# Exercise: change in volume per atom, maximum gap near the Fermi level and distance to the site's neighbours for a set of tantalum-doped crystals

The change in volume per atom, maximum gap near the Fermi level and distance to the site's neighbours of 9 tantalum-doped crystals appear in the table that follows. They come from calculations with PBEsol, carried out in the unnamed code.

```
crystal,crystal structure,defect,change in volume (%),max. gap near the Fermi level (eV),mean distance to neighbours (Å)
MgGeAs2,I-42d,"Ta-doped, cell of 32 atoms",0.75,0.612,2.4623
NbN,I4_1md,"Ta-doped, cell of 36 atoms",-0.02,0.270,2.2081
ZrHf2TiO8,P-42m,"Ta-doped, cell of 48 atoms",-0.56,3.267,2.1528
ZrHfO4,I-4m2,"Ta-doped, cell of 30 atoms",-0.76,3.935,2.0080
Sr2TiO4,I4/mmm,"Ta-doped, cell of 63 atoms",0.95,2.158,1.9709
CaMo2PbO8,I-4,"Ta-doped, cell of 24 atoms",-3.50,1.996,1.8704
CaMoO4,I4_1/a,"Ta-doped, cell of 48 atoms",-0.10,3.178,1.8674
LaVO4,P2_1/c,"Ta-doped, cell of 24 atoms",1.86,3.453,1.8616
Na2MoO4,spinel,"Ta-doped, cell of 28 atoms",1.17,4.214,1.8575
```

- The distance to the site's neighbours and the maximum gap near the Fermi level broadly move in opposite directions: the crystals with a larger distance to the site's neighbours are, for the most part, those with a smaller maximum gap near the Fermi level.
- This does not hold for every pair. Although the distance to the site's neighbours of Ta-doped ZrHf2TiO8 (2.1528 Å) is larger than that of Ta-doped CaMo2PbO8 (1.8704 Å), the maximum gap near the Fermi level of Ta-doped ZrHf2TiO8 is larger: 3.267 eV against 1.996 eV.
- The largest distance to the site's neighbours in the table belongs to Ta-doped MgGeAs2, at 2.4623 Å, and the smallest to Ta-doped Na2MoO4, at 1.8575 Å.
- With distances to the site's neighbours of 1.8704 Å and 1.8575 Å, Ta-doped CaMo2PbO8 and Ta-doped Na2MoO4 are close in distance to the site's neighbours. Their maximum gaps near the Fermi level, however, are 1.996 eV and 4.214 eV respectively.